# Computed distance to the site's neighbours and maximum gap near the Fermi level, point defects in crystals that contain oxygen

For 15 point defects in crystals that contain oxygen, the distance to the site's neighbours and maximum gap near the Fermi level below were calculated with PBEsol in VASP.

| crystal | crystal structure | defect | mean distance to neighbours (Å) | max. gap near the Fermi level (eV) |
|---|---|---|---|---|
| Bi2SeO2 | I4/mmm | 25% Pb | 2.402 | 0.692 |
| BaZrB2O6 | R-3 | Nb-doped, cell of 40 atoms | 2.032 | 3.432 |
| BaTiO3 | R3m | 14.3% La | 2.732 | 1.963 |
| SiO2 | P4_32_12 | 12.5% B | 1.455 | 5.398 |
| LaYO3 | P3m1 | Cd-doped, cell of 30 atoms | 2.263 | 3.665 |
| NaRhO2 | R-3m | Pt-doped, +0.75% biaxial strain in the (0001) plane, cell of 28 atoms | 2.118 | 0.967 |
| Bi2S2O | – | Zn-doped, sheet, cell of 20 atoms | 2.075 | 0.856 |
| MgZn2O3 | P3m1 | Ga-doped, cell of 36 atoms | 1.892 | 0.953 |
| LaCuO2 | R-3m | Y-doped, cell of 32 atoms | 2.306 | 2.362 |
| Al2O3 | R-3c | Sb-doped, cell of 40 atoms | 2.203 | 3.206 |
| HfO2 | P4_2/nmc | 25% F, −3% biaxial strain in the (001) plane | 2.232 | 3.450 |
| Li2H2SeO5 | P2_1 | 10% N | 1.738 | 2.409 |
| TiO2 | I4_1/amd | 25% Nb, −1% biaxial strain in the (001) plane | 1.972 | 2.571 |
| ScIn3O6 | R3 | 16.7% Cd | 2.278 | 1.865 |
| Ta2O5 | Pbam | N-doped, cell of 28 atoms | 1.987 | 1.508 |

Sorting by maximum gap near the Fermi level does not sort the crystals by distance to the site's neighbours in any clear way. At 5.398 eV, the maximum gap near the Fermi level of SiO2 with 12.5% B is the largest. At 0.692 eV, that of Bi2SeO2 with 25% Pb is the smallest.